The data set covers 11 crystals of space group P3m1 that contain sulfur. Their density, minimum direct gap and lattice parameter a are computed values, from PW91 calculations run in SIESTA. Unlike the other columns, the mean atomic mass comes straight from the composition and involves no calculation of the crystal.

| crystal | density (g/cm³) | minimum direct gap (eV) | mean atomic mass (u) | a (Å) |
|---|---|---|---|---|
| CdZnS2 | 4.3 | 1.4 | 60 | 4.03 |
| MgCdTeS | 4.1 | 0.7 | 74 | 4.40 |
| Mg8SeS7 | 2.1 | 2.7 | 31 | 4.09 |
| Zn2SeS | 4.6 | 1.5 | 60 | 3.94 |
| Zn8SeS7 | 4.2 | 1.6 | 52 | 3.86 |
| Mg3SeS2 | 2.4 | 2.7 | 36 | 4.12 |
| CdHgS2 | 6.0 | 0.5 | 94 | 4.22 |
| Mg2SeS | 2.6 | 2.7 | 40 | 4.17 |
| Cd8SeS7 | 4.8 | 0.8 | 75 | 4.19 |
| Cd3SeS2 | 4.9 | 0.7 | 80 | 4.25 |
| Cd6SeS5 | 4.8 | 0.9 | 76 | 4.21 |

As a rule, though not without exception, a larger minimum direct gap is accompanied by a smaller lattice parameter a in this set. One counter-example is Mg3SeS2, whose minimum direct gap of 2.7 eV is larger than the 1.5 eV of Zn2SeS. Even so, its lattice parameter a is larger, at 4.12 Å compared with 3.94 Å. At 4.40 Å, the lattice parameter a of MgCdTeS is the largest in the table, whereas that of Zn8SeS7, at 3.86 Å, is the smallest.